This table holds net spin moment per atom and ionisation energy for 7 films that contain oxygen. The calculations used HSE06 as implemented in VASP. Geometries were taken from an earlier relaxation with PBEsol.

```
crystal        crystal structure                    film  net moment per atom (μB)  ionisation energy (eV)
MoSnO4(110)               I4_1md                   4.7 Å                     0.000                   7.303
NiWO4(001)                  P2/c                   9.8 Å                     0.333                   7.878
Ta2FeO6(100)            P4_2/mnm                   9.6 Å                     0.444                   6.580
MnWO4(001)                  P2/c                   5.0 Å                     0.833                   7.318
Nd2O3(0001)                P-3m1                   6.0 Å                     1.200                   5.921
LaGdO3(11-20)                  –  7 Å, La at the surface                     1.400                   4.511
Gd2O3(11-20)                   –  7 Å, Gd at the surface                     2.800                   4.998
```

The net spin moment per atom is largest for Gd2O3(11-20), with 2.800 μB, and smallest for MoSnO4(110), with 0.000 μB. In most cases, the crystal with the larger net spin moment per atom has the lower ionisation energy. NiWO4(001) is an exception. Its net spin moment per atom is larger than that of MoSnO4(110) (0.333 μB against 0.000 μB), but its ionisation energy is higher (7.878 eV against 7.303 eV).